This table collects band gap and mean nearest-neighbour distance for 10 films that contain oxygen, all obtained from PBEsol calculations in Quantum ESPRESSO 7.5.

| crystal | crystal structure | film | band gap (eV) | mean nearest-neighbour distance (Å) |
|---|---|---|---|---|
| ScAlCu2O4(010) | C2/m | 6.1 Å | 1.978 | 1.837 |
| Cd2As2O7(110) | C2/m | 16.4 Å | 1.801 | 1.809 |
| Hf2V2SO7(010) | – | 13 Å, S at the surface | 0.000 | 1.980 |
| CuScO2(10-10) | R-3m | 5.5 Å | 0.871 | 1.820 |
| CaMoO4(001) | – | 8 Å, O at the surface | 3.349 | 1.872 |
| MgV2O6(110) | C2/m | 13.0 Å | 2.217 | 1.725 |
| HfO2(100) | P4_2/nmc | 10.7 Å | 3.786 | 2.024 |
| Ba2LaNbO6(010) | C2/m | 9.1 Å | 2.141 | 2.149 |
| ScZnAlO4(11-20) | R3m | 4.9 Å | 2.466 | 1.849 |
| MgZn3O4(100) | Imm2 | 5.2 Å | 1.359 | 1.934 |

The band gap does not follow the mean nearest-neighbour distance in any clear way here. Of all entries, HfO2(100) has the largest band gap (3.786 eV). The smallest belongs to Hf2V2SO7(010) (0.000 eV).